The calculated formation energy and density of a set of crystals of three elements

For each of 13 crystals of three elements, the table gives the formation energy and density, computed with SevenNet-0 using the SevenNet 0.13.0 code.

| crystal | structure | formation energy (eV/atom) | density (g/cm³) |
|---|---|---|---|
| Co3Cu2Pt | Cmmm | 0.158 | 11.16 |
| Fe2NiCu | R-3m | 0.057 | 8.64 |
| Fe3Ni2Pt | Pmma | -0.065 | 11.00 |
| Cr2MoGe6 | C222 | -0.075 | 7.80 |
| Al4Ni3Ag | R-3m | -0.292 | 5.86 |
| Pd3PtSi8 | Pm-3m | -0.293 | 6.19 |
| YMgTl | P-62m | -0.353 | 6.80 |
| BaCu2As2 | I4/mmm | -0.535 | 6.59 |
| CsBSe3 | P2_1/c | -0.603 | 4.05 |
| MgZn3O4 | Pm | -1.772 | 4.78 |
| ZrSi3O8 | Immm | -2.641 | 4.51 |
| SrZrO3 | I4/mcm | -3.264 | 5.24 |
| LuYO3 | I4/mcm | -3.298 | 7.45 |

For density, Co3Cu2Pt sits at the upper end of the table with 11.16 g/cm³ and CsBSe3 at the lower end with 4.05 g/cm³. A higher formation energy tends to go with a higher density in this table. One pair that breaks the pattern is Al4Ni3Ag and LuYO3. Although Al4Ni3Ag has a higher formation energy (-0.292 eV/atom, compared with -3.298 eV/atom for LuYO3), its density is lower (5.86 g/cm³, compared with 7.45 g/cm³). Averaged over the 3 crystals that contain platinum, the density is 9.45 g/cm³. For the others, it is 6.17 g/cm³.